Using VASP 6.6.1 at the HSE06 level, we computed the maximum atomic spin moment and gap between filled and empty levels of 15 point defects in crystals that contain selenium. The table collects these results. We did not relax the structures again, since they had already been relaxed with PBE.

```
crystal     crystal structure                                                defect  max. spin moment of an atom (μB)  gap between filled and empty levels (eV)
InSe                        –                     Si-doped, sheet, cell of 36 atoms                              0.04                                       0.0
ZnCdTeSe                 P3m1                   Cd-on-Te antisite, cell of 36 atoms                              0.11                                       0.0
MnZn5Se6                 Pmm2                             P-doped, cell of 24 atoms                              4.32                                       0.0
Ga2HgSe4                  I-4                                                25% Ti                              0.85                                       0.8
Mg2TeSe                 P-4m2                            Br-doped, cell of 32 atoms                              0.01                                       0.0
Ga2SeS                      –                     As-doped, sheet, cell of 32 atoms                              0.27                                       0.9
PtSn2Se2S4                  –                     Sb-doped, sheet, cell of 27 atoms                              0.23                                       0.3
Al2SeS                      –                      P-doped, sheet, cell of 36 atoms                              0.28                                       1.3
Pb3TeSe2                 C2/m                            Ga-doped, cell of 30 atoms                              0.20                                       0.2
PdSeO3                      –                   Se vacancy, sheet, cell of 19 atoms                              0.59                                       2.2
Cd2HgSeS2                P3m1                            Mn-doped, cell of 24 atoms                              4.48                                       0.9
SnSe2                       –                   Se vacancy, sheet, cell of 35 atoms                              0.00                                       0.0
InCuSe2                  P3m1  Se vacancy (next to 1 Cu and 3 In), cell of 35 atoms                              0.13                                       0.3
WSeS                        –                     Sb-doped, sheet, cell of 36 atoms                              0.13                                       0.3
Cs2Ni3Se4                Fmmm            Ni vacancy (site 2 of 2), cell of 35 atoms                              0.24                                       0.3
```

No crystal in the table exceeds Mn-doped Cd2HgSeS2 in maximum atomic spin moment (4.48 μB), and none falls below the Se vacancy in SnSe2 (0.00 μB). Compare the maximum atomic spin moment with the gap between filled and empty levels: where one is larger, the other is usually larger too. The tendency does not hold for P-doped MnZn5Se6 and Sb-doped PtSn2Se2S4. The maximum atomic spin moment of P-doped MnZn5Se6 is larger, 4.32 μB against 0.23 μB, but its gap between filled and empty levels, 0.0 eV, is smaller than that of Sb-doped PtSn2Se2S4, 0.3 eV.